### Films with (110) faces: maximum atomic spin moment and density of states near the Fermi level

The table lists maximum atomic spin moment and density of states near the Fermi level for 7 films with (110) faces, all calculated with PBEsol in FLEUR. No relaxation was part of these runs. The structures had already been relaxed with PBE.

| crystal | crystal structure | film | max. spin moment of an atom (μB) | DOS within 0.2 eV of the Fermi level (states/eV per atom) |
|---|---|---|---|---|
| Ni2CuPt(110) | – | 8 Å, Cu at the surface | 0.70 | 1.5 |
| Ni2AuPt(110) | – | 8 Å, Au at the surface | 0.71 | 1.5 |
| Ni5Pt2(110) | – | 9 Å, Pt at the surface | 0.76 | 1.8 |
| Al2Fe3Ru3(110) | – | 8 Å, Ru at the surface | 2.35 | 1.1 |
| Fe(110) | bcc | 10.0 Å | 2.59 | 1.2 |
| Fe2Ni(110) | I4/mmm | 8.8 Å | 2.90 | 1.0 |
| Fe2Ru5(110) | – | 9 Å, Fe at the surface | 2.90 | 1.4 |

Of all entries, Ni5Pt2(110) comes out with the highest density of states near the Fermi level (1.8 states/eV per atom) and Fe2Ni(110) with the lowest density of states near the Fermi level (1.0 states/eV per atom). There is a general tendency for a larger maximum atomic spin moment to come with a lower density of states near the Fermi level. Compared with Al2Fe3Ru3(110), Fe2Ru5(110) has a larger maximum atomic spin moment, 2.90 μB against 2.35 μB, and nevertheless a higher density of states near the Fermi level, 1.4 states/eV per atom against 1.1 states/eV per atom. Mean density of states near the Fermi level: 1.2 states/eV per atom for the 4 crystals that contain iron, 1.6 states/eV per atom for all others.